# Data on crystals that contain oxygen: effective hole mass, volume per atom and band gap

Listed here are 9 crystals that contain oxygen with their effective hole mass, volume per atom and band gap, all calculated with revPBE using SIESTA.

| crystal | hole mass (mₑ) | volume per atom (Å³) | band gap (eV) |
|---|---|---|---|
| Zr3SiO8 (Immm) | 1.789 | 11.925 | 2.40 |
| Ca2ZrSnO6 (P4/mmm) | 1.504 | 14.175 | 2.03 |
| SrTiO3 (cubic perovskite) | 1.201 | 12.443 | 1.78 |
| CaTi2PbO6 (Cmcm) | 0.556 | 12.219 | 1.35 |
| MgRh2O4 (spinel) | 2.743 | 11.797 | 1.08 |
| Ba2TiPbO6 (Fm-3m) | 1.293 | 15.085 | 0.80 |
| CdRh2O4 (spinel) | 2.670 | 12.843 | 0.79 |
| CdSi2PbO7 (C2) | 1.899 | 13.425 | 0.76 |
| TiRuO3 (R3c) | 1.002 | 10.585 | 0.46 |

Within this set of crystals, the volume per atom cannot be read off from the effective hole mass. At 15.085 Å³, the volume per atom of Ba2TiPbO6 is the largest in the table. The volume per atom of TiRuO3, at 10.585 Å³, is the smallest.

revPBE usually gives volumes slightly larger than measured ones, and so densities slightly too low.